Calculations with rSCAN in VASP gave the density of states near the Fermi level and volume per atom shown here. The set covers 8 crystals that contain magnesium.

```json
[
  {"crystal": "LaMg2", "structure": "cubic Laves", "DOS within 0.2 eV of the Fermi level (states/eV per atom)": 0.79, "volume per atom (Å³)": 28.2},
  {"crystal": "Mg2AlTl", "structure": "F-43m", "DOS within 0.2 eV of the Fermi level (states/eV per atom)": 0.41, "volume per atom (Å³)": 22.4},
  {"crystal": "Mg3Sb", "structure": "Cu3Au type", "DOS within 0.2 eV of the Fermi level (states/eV per atom)": 0.38, "volume per atom (Å³)": 22.4},
  {"crystal": "Mg2InTl", "structure": "F-43m", "DOS within 0.2 eV of the Fermi level (states/eV per atom)": 0.38, "volume per atom (Å³)": 24.9},
  {"crystal": "Mg2GaTl", "structure": "F-43m", "DOS within 0.2 eV of the Fermi level (states/eV per atom)": 0.38, "volume per atom (Å³)": 22.6},
  {"crystal": "Mg3P", "structure": "Cu3Au type", "DOS within 0.2 eV of the Fermi level (states/eV per atom)": 0.37, "volume per atom (Å³)": 18.6},
  {"crystal": "Mg2PdPt", "structure": "Heusler", "DOS within 0.2 eV of the Fermi level (states/eV per atom)": 0.35, "volume per atom (Å³)": 15.5},
  {"crystal": "MgTl2C2", "structure": "P-3m1", "DOS within 0.2 eV of the Fermi level (states/eV per atom)": 0.26, "volume per atom (Å³)": 16.9}
]
```

In most cases, where the volume per atom is larger, the density of states near the Fermi level is higher. Mg2InTl goes against this. Its volume per atom is larger than that of Mg2AlTl (24.9 Å³ against 22.4 Å³). Yet its density of states near the Fermi level is lower (0.38 states/eV per atom against 0.41 states/eV per atom). The density of states near the Fermi level spans from 0.26 states/eV per atom for MgTl2C2 to 0.79 states/eV per atom for LaMg2.